Crystals of space group I-4m2 compared by Debye temperature and elastic constant C12

Each row of the table is one of 9 crystals of space group I-4m2, and the columns give the Debye temperature and elastic constant C12. These values were obtained by calculation with PET-OMat-S in UPET.

| crystal | elastic Debye temperature (K) | C12 (GPa) |
|---|---|---|
| CaCoNiGe2 | 326.9 | 36 |
| Zn4BeSe5 | 291.4 | 25 |
| Ga2InN3 | 513.6 | 43 |
| Ge4C | 394.7 | 41 |
| GaIn2As3 | 251.2 | 22 |
| TiNiRuSi2 | 430.3 | 147 |
| Li2FeCuO4 | 670.4 | 96 |
| Zn2CdSeS2 | 276.2 | 27 |
| LaMnCrGe2 | 342.2 | 42 |

Of all the crystals listed, TiNiRuSi2 has the highest elastic constant C12 and GaIn2As3 the lowest elastic constant C12, with 147 GPa and 22 GPa. As a rough rule, crystals with a higher elastic constant C12 also tend to have a higher Debye temperature. The trend breaks for TiNiRuSi2 and Ga2InN3: TiNiRuSi2 has a higher elastic constant C12 (147 GPa, against 43 GPa for Ga2InN3), but the Debye temperature of TiNiRuSi2 is lower, at 430.3 K against 513.6 K.